## Computed values of volume per atom and formation energy for crystals of space group Pm-3n

The table below lists the volume per atom and formation energy of 6 crystals of space group Pm-3n, calculated with PBEsol in the unnamed code. The mean atomic mass is not a product of the calculations. It is fixed by the chemical formula.

```
crystal  volume per atom (Å³)  formation energy (eV/atom)  mean atomic mass (u)
PtW3                     15.5                     -0.0089                 186.7
Pt3O4                    12.4                     -0.5134                  92.7
Cr3Pt                    12.3                     -0.0234                  87.8
Ti3Au                    16.0                     -0.4153                  85.1
Ti3Sn                    17.3                     -0.3525                  65.6
Ti3In                    17.4                     -0.1769                  64.6
```

Of the crystals in the table, Ti3In has the largest volume per atom (17.4 Å³) and Cr3Pt the smallest (12.3 Å³). There is a general tendency for the mean atomic mass to be lower in crystals whose volume per atom is larger. PtW3 and Cr3Pt run against this tendency. PtW3 has the larger volume per atom of the two (15.5 Å³ against 12.3 Å³), yet its mean atomic mass is higher (186.7 u against 87.8 u).